### Table of distance to the site's neighbours, substitution energy, maximum atomic spin moment and gap between filled and empty levels for point defects in crystals that contain iodine

The table lists the distance to the site's neighbours, substitution energy, maximum atomic spin moment and gap between filled and empty levels of 9 point defects in crystals that contain iodine, calculated with PBEsol in VASP.

```
crystal      crystal structure                                                               defect  mean distance to neighbours (Å)  substitution energy (eV)  max. spin moment of an atom (μB)  gap between filled and empty levels (eV)
LiIO3                     P6_3                                           Co-doped, cell of 30 atoms                           2.0656                       4.1                              1.84                                     0.224
Cs2Mg2I3Br3              P-6m2                                           Cu-doped, cell of 30 atoms                           2.7264                       3.5                              0.35                                     0.335
Mg2AlIN2                 I-4m2                                           Co-doped, cell of 30 atoms                           2.0311                       3.1                              2.29                                     0.386
NaI                     I4/mmm  Hg-doped, −1.2% biaxial strain in the (001) plane, cell of 32 atoms                           3.2153                       2.9                              0.30                                     0.000
RbKIBr                  P4/mmm                                           Se-doped, cell of 32 atoms                           3.3904                       2.7                              0.49                                     0.170
YIO                          –                                     F-doped, sheet, cell of 24 atoms                           2.3337                       1.8                              0.08                                     0.000
Ca3PI3                  I4_132                                           Se-doped, cell of 28 atoms                           2.8733                       1.6                              0.12                                     0.000
Cu3AgI4                  P-43m                                           Cd-doped, cell of 32 atoms                           2.9661                       1.0                              0.23                                     0.000
K3Mo2IO7              P6_3/mmc                                           Nb-doped, cell of 26 atoms                           1.8627                       0.0                              0.34                                     0.487
```

On the whole, the gap between filled and empty levels and the maximum atomic spin moment rise together: where the gap between filled and empty levels is larger, the maximum atomic spin moment is mostly larger too. Not every pair follows the tendency. Nb-doped K3Mo2IO7 has the larger gap between filled and empty levels (0.487 eV, compared with 0.224 eV for Co-doped LiIO3), yet its maximum atomic spin moment is smaller (0.34 μB, compared with 1.84 μB). Of the crystals in the table, Co-doped Mg2AlIN2 has the largest maximum atomic spin moment (2.29 μB) and F-doped YIO has the smallest maximum atomic spin moment (0.08 μB).